## Calculated Young's modulus, longitudinal speed of sound and lattice parameter a of crystals with the Heusler structure that contain ruthenium

For 12 crystals with the Heusler structure that contain ruthenium we tabulate the Young's modulus, longitudinal speed of sound and lattice parameter a. These are computed results, obtained with MACE-MPA-0 using MACE 0.3.16.

\begin{tabular}{lrrr}
\hline
crystal & Young's modulus (GPa) & longitudinal speed of sound (km/s) & a (Å) \\
\hline
VRuGe2 & 54.7 & 4.412 & 6.101 \\
TiTaRu2 & 161.2 & 5.029 & 6.238 \\
FeRu2Sn & 210.8 & 5.413 & 6.241 \\
LiRu2W & 252.6 & 5.563 & 6.043 \\
MnRu2Sn & 248.5 & 5.709 & 6.250 \\
AlRu2W & 231.7 & 5.855 & 6.107 \\
AlRu2Mo & 199.6 & 6.243 & 6.114 \\
TiRu2Sn & 305.3 & 6.267 & 6.251 \\
TiAlRu2 & 266.9 & 6.475 & 6.109 \\
Al2NiRu & 235.4 & 6.756 & 5.889 \\
Al2RhRu & 341.7 & 7.079 & 6.001 \\
Al2CoRu & 309.6 & 7.232 & 5.866 \\
\hline
\end{tabular}

Of the crystals listed, Al2CoRu has the highest longitudinal speed of sound (7.232 km/s) and VRuGe2 the lowest (4.412 km/s). There is a tendency, rather than a strict rule, for a higher Young's modulus to accompany a higher longitudinal speed of sound. Compare LiRu2W with AlRu2Mo. The Young's modulus is 252.6 GPa for LiRu2W and 199.6 GPa for AlRu2Mo, so LiRu2W has the higher Young's modulus, but its longitudinal speed of sound is lower: 5.563 km/s against 6.243 km/s. The 6 crystals that contain aluminium have a mean longitudinal speed of sound of 6.607 km/s, the others a mean of 5.399 km/s.